### Computed formation energies of crystals of three elements

I ran rev-vdW-DF2 calculations in Quantum ESPRESSO for 16 crystals of three elements, and the table gives their formation energies. The mean atomic mass is fixed by the formula of each crystal, so it is not an output of the calculations.

| crystal | mean atomic mass (u) | formation energy (eV/atom) |
|---|---|---|
| W2TeSe3 (P-3m1) | 122.03 | -0.3941 |
| BaLaC12 (P4/mmm) | 30.03 | 1.4518 |
| Mo3SnS8 (P-6m2) | 55.25 | -0.7473 |
| ScB2N3 (P3m1) | 18.10 | -0.7311 |
| PdBi2S6 (C2/m) | 79.64 | -0.3010 |
| B3SbN2 (C2/m) | 30.37 | -0.3241 |
| Ge2Sb2Te5 (P3m1) | 114.09 | -0.1022 |
| AlP2N3 (P-3m1) | 21.83 | -0.0129 |
| Ge2SeS (R-3m) | 64.07 | -0.2991 |
| ScBSb2 (Pmma) | 74.82 | 0.2409 |
| GeSnTe2 (Pmn2_1) | 111.63 | -0.1645 |
| ZnBi2Te4 (R-3m) | 141.96 | -0.2039 |
| GeBi2Te4 (R-3m) | 143.00 | -0.1883 |
| Ge4Te3Se (Pm) | 94.04 | -0.1391 |
| GeSb4Se4 (P-3m1) | 97.28 | -0.1966 |
| GeSn3C2 (P3m1) | 75.46 | 0.7294 |

Of the crystals in the table, BaLaC12 has the highest formation energy, at 1.4518 eV/atom, and Mo3SnS8 has the lowest formation energy, at -0.7473 eV/atom. In this table, the formation energy and the mean atomic mass show no clear relation.